# Calculated density and lattice parameter a of crystals of space group Pa-3 that contain antimony

Here 6 crystals of space group Pa-3 that contain antimony are set out with their density and lattice parameter a. None of these figures is measured: each was computed with r2SCAN in VASP 6.6.1.

```
crystal,density (g/cm³),a (Å)
AlSb,4.6,7.566
GaSb2,6.5,6.826
PdSb2,8.4,6.523
WSb2,9.5,6.683
AuSb2,9.6,6.732
PtSb2,10.6,6.501
```

The largest lattice parameter a in the table belongs to AlSb, at 7.566 Å, and the smallest to PtSb2, at 6.501 Å. The lattice parameter a and the density broadly move in opposite directions: the crystals with a larger lattice parameter a are, for the most part, those with a lower density. Compare AuSb2 with PdSb2: AuSb2 has the larger lattice parameter a, 6.732 Å as against 6.523 Å, and yet its density (9.6 g/cm³) is higher than that of PdSb2 (8.4 g/cm³).